## Calculated longitudinal speed of sound, elastic constant C33, volume per atom and transverse speed of sound for crystals that contain arsenic

We calculated longitudinal speed of sound, elastic constant C33, volume per atom and transverse speed of sound for 12 crystals that contain arsenic. The method was AM05 and the program was SIESTA. The results are collected in the table below.

```
crystal              longitudinal speed of sound (km/s)  C33 (GPa)  volume per atom (Å³)  transverse speed of sound (km/s)
RbMg4As2P (P4/mmm)                                3.970       39.0                  25.6                              2.26
MgSn2As2 (R-3m)                                   4.035       71.2                  24.2                              2.30
CsMg4As2P (P4/mmm)                                4.213       41.4                  26.4                              2.56
AlGaIn2As4 (P-42m)                                4.585       91.3                  26.0                              2.58
AlGaInAs3 (P3m1)                                  4.789      129.5                  24.9                              2.72
GaAs (wurtzite)                                   4.872      148.3                  23.2                              2.86
MgZr2As3Cl (P4/mmm)                               5.366      201.3                  21.7                              2.98
GaAlAs2 (R3m)                                     5.333      140.7                  23.3                              3.08
BAsO4 (I-4)                                       5.461      103.8                  11.4                              3.33
NbAs (I4_1md)                                     6.148      239.9                  17.3                              3.44
MoSiAs (P4/nmm)                                   6.402      300.5                  15.2                              3.55
Al4AsP3 (P-4m2)                                   7.199      119.8                  21.3                              4.08
```

- Al4AsP3 has the highest transverse speed of sound in the table, 4.08 km/s. At the other end, RbMg4As2P has the lowest transverse speed of sound, 2.26 km/s.
- The transverse speed of sound and the longitudinal speed of sound tend to move together. A crystal with a higher transverse speed of sound usually has a higher longitudinal speed of sound as well.
- GaAlAs2 and MgZr2As3Cl go against this tendency. GaAlAs2 has the higher transverse speed of sound of the two (3.08 km/s and 2.98 km/s), but its longitudinal speed of sound of 5.333 km/s is lower than that of MgZr2As3Cl, which is 5.366 km/s.

We should keep one limit in mind. These calculations cannot tell us whether every crystal here can actually be made, and some exist only on paper.